## Results for crystals of space group R3c that contain oxygen: elastic constant C11, elastic constant C13, lattice parameter a and Young's modulus

The elastic constant C11, elastic constant C13, lattice parameter a and Young's modulus of 6 crystals of space group R3c that contain oxygen were computed with r2SCAN. VASP was used for all runs, and the table shows the results.

```json
[
  {"crystal": "AlBiO3", "C11 (GPa)": 318.3, "C13 (GPa)": 42, "a (Å)": 5.3602, "Young's modulus (GPa)": 196.4},
  {"crystal": "RuSbO3", "C11 (GPa)": 226.4, "C13 (GPa)": 56, "a (Å)": 5.6679, "Young's modulus (GPa)": 107.4},
  {"crystal": "AlInO3", "C11 (GPa)": 402.0, "C13 (GPa)": 94, "a (Å)": 5.1448, "Young's modulus (GPa)": 275.5},
  {"crystal": "ScAlO3", "C11 (GPa)": 404.5, "C13 (GPa)": 98, "a (Å)": 5.0756, "Young's modulus (GPa)": 279.1},
  {"crystal": "ScGaO3", "C11 (GPa)": 345.1, "C13 (GPa)": 120, "a (Å)": 5.1823, "Young's modulus (GPa)": 219.5},
  {"crystal": "AlGaO3", "C11 (GPa)": 460.2, "C13 (GPa)": 129, "a (Å)": 4.8785, "Young's modulus (GPa)": 340.4}
]
```

The order by lattice parameter a is the exact reverse of the order by elastic constant C11, without exception. The elastic constant C11 ranges from 226.4 GPa for RuSbO3 to 460.2 GPa for AlGaO3.